For 9 films with (10-10) faces the table gives net spin moment per atom and work function, each value calculated at the PBE level with VASP.

```
crystal              crystal structure                     film  net moment per atom (μB)  work function (eV)
Fe2Ni(10-10)                         –  10 Å, Fe at the surface                     2.016               4.198
Co2Pd(10-10)                  P6_3/mmc                   14.5 Å                     1.380               4.460
MnCrSe2(10-10)                   P-3m1                   13.2 Å                     1.939               4.673
CoPd(10-10)                       R-3m                    3.9 Å                     1.150               4.690
Co(10-10)                            –  11 Å, Co at the surface                     1.669               4.711
CoRu(10-10)                      P-3m1                    6.9 Å                     0.846               4.728
VP(10-10)                    NiAs type                    8.1 Å                     0.210               4.762
Ni(10-10)                          hcp                   17.2 Å                     0.651               4.913
Mn3Zn3Te4Se2(10-10)                  –  11 Å, Se at the surface                     1.226               4.951
```

Of all the crystals here, the work function is largest for Mn3Zn3Te4Se2(10-10) (4.951 eV) and smallest for Fe2Ni(10-10) (4.198 eV). Looking across the table, a larger net spin moment per atom tends to come with a smaller work function. An exception is Mn3Zn3Te4Se2(10-10): its net spin moment per atom is larger than that of CoRu(10-10) (1.226 μB against 0.846 μB), yet its work function is larger (4.951 eV against 4.728 eV).